**Densities of states near the Fermi level of crystals that contain tantalum**

For 14 crystals that contain tantalum, the densities of states near the Fermi level were calculated with PBEsol+SOC, using GPAW 26.7.0. The results are given in the following table. Before these calculations, the structures were relaxed with r2SCAN, which is not the method used here. The mean atomic mass requires no calculation of the kind described here. It is fixed by the formula.

| crystal | structure | DOS within 0.2 eV of the Fermi level (states/eV per atom) | mean atomic mass (u) |
|---|---|---|---|
| Ti2TaAl6 | C222 | 1.09 | 48.73 |
| Ti4Ta2CN | P-3m1 | 1.03 | 72.42 |
| TaCo3Ru3W | P4mm | 0.90 | 105.60 |
| TaW | Cmmm | 0.76 | 182.39 |
| TaMo | R-3m | 0.74 | 138.45 |
| ZrTa2SiC4 | P3m1 | 0.58 | 66.16 |
| HfTa2SiC4 | P3m1 | 0.52 | 77.06 |
| TaWMoP3 | Cm | 0.50 | 92.28 |
| MgTaInC | P-6m2 | 0.49 | 83.02 |
| TaVWP3 | Cm | 0.42 | 84.78 |
| TaReWP3 | Cm | 0.42 | 107.32 |
| Ta2NbSiC4 | P3m1 | 0.39 | 66.37 |
| TaNbWP3 | Cm | 0.36 | 91.77 |
| Ta2NbN3 | P-6 | 0.12 | 82.80 |

The highest density of states near the Fermi level in the table is that of Ti2TaAl6, at 1.09 states/eV per atom, and the lowest is that of Ta2NbN3, at 0.12 states/eV per atom. No clear connection between the density of states near the Fermi level and the mean atomic mass is apparent in these data. A mean density of states near the Fermi level of 0.29 states/eV per atom is found for the 3 crystals that contain niobium, and one of 0.68 states/eV per atom for the others.